### Results for crystals of space group I4/mmm that contain gallium: mean nearest-neighbour distance and density

The values of mean nearest-neighbour distance and density shown here for 10 crystals of space group I4/mmm that contain gallium were obtained from calculations with PET-OMAD-S, run in UPET.

| crystal | mean nearest-neighbour distance (Å) | density (g/cm³) |
|---|---|---|
| BaAl2Ga2 | 2.822 | 4.906 |
| Sc4GaN5 | 2.173 | 4.890 |
| TaGa3 | 2.671 | 10.517 |
| GaIn2N3 | 2.183 | 8.098 |
| YTi2Ga4 | 2.675 | 6.439 |
| Al2Ga | 2.832 | 4.160 |
| KGa2In2 | 2.849 | 5.441 |
| Al3GaP2N2 | 2.288 | 3.943 |
| SrLi2Ga2 | 2.690 | 3.731 |
| AlGa3P2N2 | 2.344 | 5.199 |

- Among these crystals, TaGa3 has the highest density, 10.517 g/cm³, and SrLi2Ga2 has the lowest, 3.731 g/cm³.
- The density and the mean nearest-neighbour distance vary largely independently of one another across the table.
- With densities of 4.906 g/cm³ and 4.890 g/cm³, BaAl2Ga2 and Sc4GaN5 are almost alike in this respect, but the mean nearest-neighbour distance is 2.822 Å for BaAl2Ga2 and 2.173 Å for Sc4GaN5.